Values of densities of states near the Fermi level in a set of crystals of space group P-62m

We calculated the densities of states near the Fermi level of 7 crystals of space group P-62m with PBE, using CP2K, and list them in the following table. All calculations used structures relaxed beforehand with r2SCAN. The mean atomic mass is not a calculated result but follows from the chemical formula.

```
crystal  DOS within 0.2 eV of the Fermi level (states/eV per atom)  mean atomic mass (u)
Lu8Te                                                         0.98                   170
HfRhGe                                                        0.64                   118
TaC                                                           0.64                    96
ZrRuAs                                                        0.63                    89
HfRhSi                                                        0.59                   103
HfRhSn                                                        0.54                   133
TaN                                                           0.10                    97
```

The table shows no clear relation between density of states near the Fermi level and mean atomic mass. Here the density of states near the Fermi level does not rise or fall monotonically along the group: HfRhSi 0.59 states/eV per atom, HfRhGe 0.64 states/eV per atom, HfRhSn 0.54 states/eV per atom.